### Calculated volume per atom and net spin moment per atom for crystals that contain gallium

Here are 12 crystals that contain gallium. The columns show volume per atom and net spin moment per atom. These are calculated values. The method is PBE+U, and the program is VASP. The mean atomic mass is not a calculated result. It follows from the formula.

\begin{tabular}{lrrrr}
\hline
crystal & structure & volume per atom (Å³) & net moment per atom (μB) & mean atomic mass (u) \\
\hline
GdAlGa6In3 & R-3c & 22.95 & 0.000 & 86.1 \\
Mn2Ga2Sb2O9 & Pbam & 13.99 & 0.000 & 42.5 \\
Sr3VGaO7 & I4mm & 13.18 & 0.000 & 41.3 \\
Na2GaNiF7 & Imma & 12.85 & 0.000 & 27.9 \\
Ga2FeO4 & Imma & 10.87 & 0.000 & 37.0 \\
Ba2VGa3O8 & P2\_1 & 16.63 & 0.143 & 47.3 \\
Ca4GdGa2As6 & Pbam & 24.47 & 0.539 & 69.7 \\
GdAl8Ga2Fe2 & Cmcm & 15.74 & 0.543 & 48.0 \\
Mn3GaNi2O8 & P2/c & 11.05 & 0.571 & 34.3 \\
EuGa2Cu4 & I4/mcm & 16.65 & 1.025 & 77.9 \\
Gd3Ga9Pt2 & Immm & 19.09 & 1.546 & 106.4 \\
Gd3GaRu2 & Fd-3m & 21.66 & 3.661 & 123.9 \\
\hline
\end{tabular}

There is a trend here. Where the volume per atom is larger, the mean atomic mass is mostly higher as well. An exception is Ca4GdGa2As6 compared with Gd3Ga9Pt2. Its volume per atom is larger: 24.47 Å³ versus 19.09 Å³. Its mean atomic mass is lower: 69.7 u versus 106.4 u. Ca4GdGa2As6 has the largest volume per atom in the table, at 24.47 Å³. Ga2FeO4 has the smallest, at 10.87 Å³. Consider the crystals that contain gadolinium. There are 5 of them. On average their volume per atom is 20.78 Å³, against 13.60 Å³ for the others.